# Crystals of space group Imm2, calculated band gaps

The table lists band gaps for 14 crystals of space group Imm2, calculated with PBE0@PBE in GPAW 26.7.0. The structures used here are PBEsol relaxations. The atomic mass column is taken from the chemical formula alone.

```
crystal	mean atomic mass (u)	band gap (eV)
LaYAl2O6	37.8	6.803
LiNO2	13.2	4.771
Mg3Se2S	43.8	4.377
SiGeSn2O8	38.8	4.247
MgZn2Te2Se	81.5	2.777
Al2GaAs2P	50.8	2.737
MgCd2Se3	81.0	2.735
Ga3AsP2	57.7	2.729
AlIn2AsP2	65.6	2.423
Ga2InAsP2	65.2	2.170
Al2InSbAs2	73.4	1.908
Si9Ge	32.5	1.648
SiC	20.0	1.637
In2BAsP2	62.9	1.580
```

Band gap ranges from 1.580 eV for In2BAsP2 to 6.803 eV for LaYAl2O6. Sorting by the mean atomic mass leaves the band gap without a clear pattern.